Longitudinal speed of sound, minimum optical phonon frequency and formation energy of crystals that contain niobium

We look at 12 crystals that contain niobium. The table gives their longitudinal speed of sound, minimum optical phonon frequency and formation energy. The values were calculated in UPET with PET-MAD-S 1.6.

```
crystal      structure  longitudinal speed of sound (km/s)  min. optical phonon at Γ (cm⁻¹)  formation energy (eV/atom)
Nb2Mo            P-3m1                                 4.6                              146                      −0.040
NbMo3           P4/mmm                                 5.2                              135                      −0.058
NbRu2           I4/mmm                                 5.2                              100                      −0.013
TiNbRu2        Heusler                                 5.6                              189                      −0.556
ZrNbGe4           F222                                 5.6                               89                      −0.435
HfNb3Si2Ge2         Pm                                 5.6                              110                      −0.572
HfTa2NbC4           Cm                                 6.1                               89                      −0.841
Ti3NbSi2Ge2         Pm                                 6.1                              104                      −0.465
Ta5NbN6             Cm                                 6.2                              148                      −1.299
HfNbCN            P3m1                                 6.8                              156                      −1.254
Zr3Nb5Si8           Pm                                 7.0                              118                      −0.784
Nb2V3C5         I4/mmm                                 8.3                               95                      −0.574
```

Nb2V3C5 has the highest longitudinal speed of sound in the table, 8.3 km/s. The lowest longitudinal speed of sound belongs to Nb2Mo, with 4.6 km/s. As a rule, the longitudinal speed of sound is lower in the crystals whose formation energy is higher. The rule is not strict.

The trend has exceptions. One is Nb2V3C5. Its formation energy is −0.574 eV/atom, above the −1.299 eV/atom of Ta5NbN6. But its longitudinal speed of sound, 8.3 km/s, is higher than the 6.2 km/s of Ta5NbN6. Another exception is Ti3NbSi2Ge2 compared with HfNb3Si2Ge2. Its formation energy is higher: −0.465 eV/atom, while HfNb3Si2Ge2 has −0.572 eV/atom. Still, its longitudinal speed of sound of 6.1 km/s is higher than the 5.6 km/s of HfNb3Si2Ge2. The formation energy of HfNb3Si2Ge2 is −0.572 eV/atom, close to the −0.574 eV/atom of Nb2V3C5. The longitudinal speed of sound, however, is 5.6 km/s for HfNb3Si2Ge2 and 8.3 km/s for Nb2V3C5.